For 8 crystals that contain titanium, the volume per atom, Fermi velocity and density were calculated with LAK, using VASP 6.6.1, and are collected in the table below.

| crystal | volume per atom (Å³) | mean Fermi velocity (×10⁵ m/s) | density (g/cm³) |
|---|---|---|---|
| TiCuMo (half-Heusler) | 18.9 | 3.149 | 6.058 |
| TiSn (NiAs type) | 23.2 | 3.340 | 5.955 |
| TiVSi2 (Cmmm) | 13.8 | 3.581 | 4.646 |
| TiSi2 (fluorite) | 17.7 | 3.609 | 3.244 |
| TiNbSi2 (R-3m) | 17.0 | 3.981 | 4.809 |
| TiMo (R-3m) | 17.0 | 4.053 | 7.013 |
| TiNbSi2 (Cmmm) | 15.6 | 4.667 | 5.235 |
| Ti2CN (P4/mmm) | 10.1 | 6.229 | 5.025 |

- As a tendency, a larger volume per atom goes with a lower Fermi velocity. A few crystals may depart from it.
- Compare TiMo with TiVSi2: the volume per atom is larger for TiMo (17.0 Å³) than for TiVSi2 (13.8 Å³), while the Fermi velocity of TiMo (4.053 ×10⁵ m/s) is higher than that of TiVSi2 (3.581 ×10⁵ m/s). This is an exception to the tendency.
- The volume per atom ranges from 10.1 Å³ for Ti2CN to 23.2 Å³ for TiSn.